This section reports calculated formation energy and effective hole mass for 12 crystals that contain sulfur. All values come from LDA calculations carried out in CP2K 2026.2.

```
crystal     structure  formation energy (eV/atom)  hole mass (mₑ)
NaTlS2           R-3m                     −0.6724            0.73
Mo3SeS5            Cm                     −1.0379            0.68
Al2Ag2SeS3         C2                     −0.8039            0.52
SiSeS            P3m1                     −0.5391            0.51
Al2SeS         P2_1/m                     −0.7948            0.45
Zn2Sn2SeS3       P3m1                     −0.5014            0.44
Mg3ZnTeS3        Amm2                     −1.1349            0.33
Ga4SeS3            Cm                     −0.7157            0.32
Zn4TeSeS2          Cm                     −0.6956            0.29
MgPbSeS           R3m                     −0.9183            0.29
GaInS2          P-3m1                     −0.6694            0.27
In2SeS          P-3m1                     −0.5577            0.14
```

In this table the effective hole mass and the formation energy vary without any obvious connection to one another. At −0.5014 eV/atom, the formation energy of Zn2Sn2SeS3 exceeds that of every other entry, and at −1.1349 eV/atom, the formation energy of Mg3ZnTeS3 is below all the rest.